The table below lists 11 point defects in crystals that contain carbon with their outward shift of the neighbours, density of states near the Fermi level and maximum shift of a host atom. All values were calculated with r2SCAN in the unnamed code.

| crystal | crystal structure | defect | mean outward shift of neighbours (Å) | DOS within 0.4 eV of the Fermi level (states/eV per atom) | max. shift of a host atom (Å) |
|---|---|---|---|---|---|
| Ti4TaC4 | I4/m | Ta vacancy, cell of 35 atoms | 0.09 | 0.35 | 0.09 |
| Si2Pb3C | I-4m2 | Pb-on-Si antisite, cell of 30 atoms | 0.21 | 0.22 | 0.29 |
| TaNbCN | Pmm2 | C vacancy, cell of 31 atoms | 0.05 | 0.45 | 0.05 |
| Nb10Si6C | P-31m | Si-on-Nb antisite (site 1 of 3), cell of 34 atoms | -0.04 | 0.43 | 0.14 |
| In2CN | R-3m | N vacancy, cell of 27 atoms | 0.15 | 0.32 | 0.15 |
| HfTi5W2C8 | C2/m | W vacancy, cell of 31 atoms | 0.04 | 0.22 | 0.08 |
| TiWSi3C5 | P3m1 | C vacancy (next to 3 Si and 1 W), cell of 39 atoms | -0.13 | 0.26 | 0.37 |
| Hf3Ti3C2N4 | Cm | C vacancy (next to 4 Hf and 2 Ti), cell of 35 atoms | 0.09 | 0.33 | 0.14 |
| Ti7TaC4 | R3m | C vacancy (next to 6 Ti), cell of 23 atoms | 0.03 | 0.68 | 0.08 |
| Si4GeC2 | R3m | Si vacancy (site 7 of 8), cell of 41 atoms | 0.47 | 0.15 | 1.52 |
| Hf2Ti3CN4 | R-3m | N vacancy (next to 6 Ti), cell of 39 atoms | 0.09 | 0.36 | 0.09 |

The Si vacancy in Si4GeC2 has the largest maximum shift of a host atom of all entries (1.52 Å), while the C vacancy in TaNbCN has the smallest (0.05 Å). Crystals with a larger maximum shift of a host atom mostly have a lower density of states near the Fermi level. An exception: the Si-on-Nb antisite in Nb10Si6C has a maximum shift of a host atom of 0.14 Å and the W vacancy in HfTi5W2C8 one of 0.08 Å, so the maximum shift of a host atom of the Si-on-Nb antisite in Nb10Si6C is larger. Even so, the density of states near the Fermi level of the Si-on-Nb antisite in Nb10Si6C (0.43 states/eV per atom) is higher than that of the W vacancy in HfTi5W2C8 (0.22 states/eV per atom).